**Calculated mean nearest-neighbour distance, formation energy and density of crystals of space group R3m**

Listed are 8 crystals of space group R3m with their mean nearest-neighbour distance, formation energy and density, as calculated with TM in VASP 6.6.1.

```
crystal,mean nearest-neighbour distance (Å),formation energy (eV/atom),density (g/cm³)
Al2AsP,2.383,-0.4594,3.1
Al2O3,1.866,-3.0320,3.7
Ti7VC4,2.063,-0.6902,4.7
Ga2AsP,2.375,-0.3309,4.8
Ti7NbC4,2.106,-0.7080,5.0
Ti7TaC4,2.104,-0.7160,5.9
In2O3,2.133,-1.6364,6.8
BiSb,3.002,-0.0071,8.6
```

Of the crystals listed, BiSb has the highest formation energy (−0.0071 eV/atom) and Al2O3 the lowest formation energy (−3.0320 eV/atom). Formation energy and mean nearest-neighbour distance tend to rise together, a higher formation energy mostly going with a larger mean nearest-neighbour distance. Although the formation energy of Ti7VC4 is higher than that of In2O3 (−0.6902 eV/atom against −1.6364 eV/atom), its mean nearest-neighbour distance is smaller (2.063 Å against 2.133 Å). In the series Ti7VC4 −0.6902 eV/atom, Ti7NbC4 −0.7080 eV/atom, Ti7TaC4 −0.7160 eV/atom, where one element moves down a group of the periodic table, the formation energy falls at each step.